Band gaps for crystals that contain silicon: calculated values

Below, the band gaps are listed for 8 crystals that contain silicon. These values were obtained from calculations with mBJ in VASP. Before these calculations, the structures were relaxed with PBE. The mean atomic mass is listed for reference. It follows from the formula and is not a result of the calculations.

```
crystal,structure,band gap (eV),mean atomic mass (u)
Si3Sn,R3m,0.74,50.7
SiGeSn2O8,Immm,2.80,38.8
Ag6WSiO8,R3,1.75,61.7
Si2N2O,Cmc2_1,6.64,20.0
ZnSiN2,R-3m,3.51,30.4
TiPtSi,half-Heusler,1.05,90.3
Ru2SiGe,P2_1,0.17,75.7
TiSi4C5,R3m,1.45,22.0
```

The largest band gap in the table is found for Si2N2O (6.64 eV), and the smallest for Ru2SiGe (0.17 eV). A tendency can be seen for the band gap to be smaller where the mean atomic mass is higher. This does not hold for SiGeSn2O8 and TiSi4C5. The mean atomic mass of SiGeSn2O8 is higher (38.8 u against 22.0 u), but its band gap is larger, at 2.80 eV against 1.45 eV. A mean band gap of 3.73 eV is found for the 3 crystals that contain oxygen, compared with 1.38 eV for the rest.